### Calculated volume per atom and minimum direct gap of crystals of 5 elements

The table lists the volume per atom and minimum direct gap of 13 crystals of 5 elements, which we calculate with PBE in ABINIT. The formula fixes the mean atomic mass, so this column is not a calculated result.

\begin{tabular}{lrrrr}
\hline
crystal & structure & volume per atom (Å³) & mean atomic mass (u) & minimum direct gap (eV) \\
\hline
Al3GaSbAs2P & Amm2 & 24.35 & 57 & 0.66 \\
KBe2BO3F2 & R32 & 12.40 & 17 & 6.06 \\
NaZrTiBiO6 & Cm & 16.59 & 47 & 3.22 \\
BaSrZrTiO6 & Pmm2 & 13.93 & 46 & 2.50 \\
NaTeH6O6F & R3 & 9.87 & 18 & 3.58 \\
Ba2NaLiPd2H6 & P-3m1 & 15.55 & 44 & 1.78 \\
Cs2SnPbBr3Cl3 & Pm & 38.49 & 94 & 1.42 \\
Cs2SnI4BrCl & I4mm & 45.29 & 112 & 0.46 \\
BaSrHfSnO6 & F-43m & 14.31 & 62 & 3.76 \\
K2SnI4BrCl & I4mm & 41.20 & 91 & 0.41 \\
BaCSNCl & P2\_1/m & 24.32 & 46 & 4.22 \\
Rb2SnI4BrCl & I4mm & 42.86 & 101 & 0.42 \\
ZrAlIn2BO6 & R3m & 15.28 & 41 & 2.48 \\
\hline
\end{tabular}

Cs2SnI4BrCl gives the largest volume per atom, 45.29 Å³. At the other end, NaTeH6O6F gives 9.87 Å³. The mean atomic mass and the volume per atom tend to move together: where the mean atomic mass is higher, the volume per atom is usually larger too.

A case that does not fit is the comparison of BaSrHfSnO6 (mean atomic mass 62 u, volume per atom 14.31 Å³) with BaCSNCl (mean atomic mass 46 u, volume per atom 24.32 Å³), where the higher mean atomic mass is accompanied by a smaller volume per atom. BaSrZrTiO6 and ZrAlIn2BO6 contradict the tendency too. The mean atomic mass is 46 u for BaSrZrTiO6 and 41 u for ZrAlIn2BO6, so BaSrZrTiO6 has the higher mean atomic mass, yet the volume per atom of BaSrZrTiO6, at 13.93 Å³, is smaller than the value of 15.28 Å³ for ZrAlIn2BO6. Along the series K2SnI4BrCl 41.20 Å³, Rb2SnI4BrCl 42.86 Å³, Cs2SnI4BrCl 45.29 Å³, where only one element moves down its group, the volume per atom rises at each step.